### Calculated density, effective electron mass, band gap and formation energy of crystals that contain chlorine

For 15 crystals that contain chlorine, this entry gives density, effective electron mass, band gap and formation energy as obtained from optB88-vdW calculations in CP2K 2026.2.

| crystal | structure | density (g/cm³) | electron mass (mₑ) | band gap (eV) | formation energy (eV/atom) |
|---|---|---|---|---|---|
| AsCl5 | P2_1/c | 2.48 | 1.2 | 0.96 | -0.5744 |
| RbAuCl4 | P2_1/c | 4.02 | 0.9 | 1.03 | -1.1697 |
| NbSbCl8 | Cmmm | 3.05 | 0.8 | 1.03 | -1.1649 |
| KAuCl4 | P2_1/c | 3.82 | 0.8 | 1.06 | -1.1585 |
| ScInAsCl | R3m | 3.73 | 1.2 | 1.41 | -1.0419 |
| Cs2SnBr2Cl4 | I4/mmm | 3.89 | 0.4 | 1.48 | -1.7280 |
| KInBrCl | Amm2 | 3.53 | 0.4 | 1.67 | -1.5665 |
| Ca2CdSnCl8 | P4mm | 2.94 | 0.5 | 1.84 | -1.8057 |
| La2I3Cl3 | Amm2 | 4.87 | 0.9 | 1.92 | -2.3183 |
| LiAgCl2 | R3m | 3.24 | 0.4 | 2.25 | -1.3322 |
| KLiSn4Cl10 | I422 | 3.37 | 0.6 | 2.86 | -1.4464 |
| SrGeCl4 | P4/nmm | 3.26 | 0.6 | 3.10 | -1.8491 |
| CsNaYTlCl6 | F-43m | 3.66 | 0.6 | 4.23 | -2.2115 |
| Cs2LiYCl6 | Fm-3m | 3.34 | 1.4 | 4.88 | -2.4755 |
| CsKNaYCl6 | F-43m | 2.74 | 0.4 | 5.04 | -2.4122 |

Across these crystals, effective electron masses and densities vary without evident connection. The density ranges from 2.48 g/cm³ for AsCl5 to 4.87 g/cm³ for La2I3Cl3.